For 11 sheets that contain selenium, we calculated the effective hole mass, effective electron mass, band gap and mean nearest-neighbour distance. The calculations used PBE and were carried out in GPAW.

```
crystal      hole mass (mₑ)  electron mass (mₑ)  band gap (eV)  mean nearest-neighbour distance (Å)
Ge3PbSe4                0.3                0.54            1.2                                 2.59
Ge3Pb5Se8               0.3                0.91            1.2                                 2.69
Ga8Te3SeS4              0.2                0.20            1.2                                 2.48
Ge5Sn3Se5S3             0.4                0.33            0.8                                 2.56
InBiTe2Se               0.3                0.27            0.8                                 2.98
Sc3BiTe4Se2             0.5                0.50            0.7                                 2.84
GeBi2Te3Se              0.8                0.10            0.6                                 3.00
ZrSe2                   0.2                0.37            0.5                                 2.70
HfSn2Se3S3              0.2                0.35            0.5                                 2.60
Hf2TiSeS5               0.2                0.55            0.4                                 2.50
ZrSn2Se3S3              0.2                0.40            0.4                                 2.60
```

At the top of the effective electron mass scale sits Ge3Pb5Se8, with 0.91 mₑ. At the bottom sits GeBi2Te3Se, with 0.10 mₑ. Knowing the mean nearest-neighbour distance of a crystal here says little about its effective electron mass.